**Calculated Fermi velocity, heat capacity at 300 K and bulk modulus of crystals that contain molybdenum**

This table gives Fermi velocity, heat capacity at 300 K and bulk modulus for 8 crystals that contain molybdenum. None of these values are measured. They come from PBEsol calculations carried out in VASP.

```
crystal             mean Fermi velocity (×10⁵ m/s)  isobaric heat capacity at 300 K (J/(K·mol of atoms))  bulk modulus (GPa)
NbMo (Cmme)                                  6.354                                                  23.9                 229
TaNbMo2 (Cmmm)                               6.318                                                  24.0                 238
CuMo3 (Cu3Au type)                           6.252                                                  24.0                 251
VMo (Cmmm)                                   5.334                                                  23.5                 241
WMo3 (P4/mmm)                                4.822                                                  23.8                 295
Al2Mo (P4/mmm)                               4.285                                                  22.5                 118
WMoC2 (P-3m1)                                3.608                                                  18.7                 382
NiRu2Mo (P-6m2)                              3.089                                                  24.8                 286
```

Knowing the Fermi velocity of a crystal in this table tells you little about its heat capacity at 300 K. NiRu2Mo has the highest heat capacity at 300 K in the table (24.8 J/(K·mol of atoms)), and WMoC2 the lowest (18.7 J/(K·mol of atoms)).